Here we consider 7 crystals of space group P6/mmm and report their lattice parameter c and minimum direct gap, which were calculated at the LDA level with VASP.

\begin{tabular}{lrr}
\hline
crystal & c (Å) & minimum direct gap (eV) \\
\hline
K2Zn3TeN2 & 5.8274 & 0.78 \\
Rb2Zn3TeN2 & 6.1695 & 0.76 \\
Cs2Zn3TeN2 & 6.5640 & 0.67 \\
Cs2Zn3SeN2 & 6.6117 & 0.60 \\
Cs2Zn3SN2 & 6.6346 & 0.58 \\
Cs2Mg3SN2 & 6.6229 & 0.28 \\
WMoO6 & 7.5611 & 0.22 \\
\hline
\end{tabular}

A larger lattice parameter c generally goes along with a smaller minimum direct gap in this set. An example of an exception is provided by Cs2Zn3SN2 and Cs2Mg3SN2. The lattice parameter c is larger for Cs2Zn3SN2 (6.6346 Å) than for Cs2Mg3SN2 (6.6229 Å), but the minimum direct gap is larger for Cs2Zn3SN2, at 0.58 eV against 0.28 eV. A consistent decline in minimum direct gap appears down the group in the series K2Zn3TeN2 0.78 eV, Rb2Zn3TeN2 0.76 eV, Cs2Zn3TeN2 0.67 eV. The calculations leave open whether all of these crystals can be made. Several exist, so far, only on paper.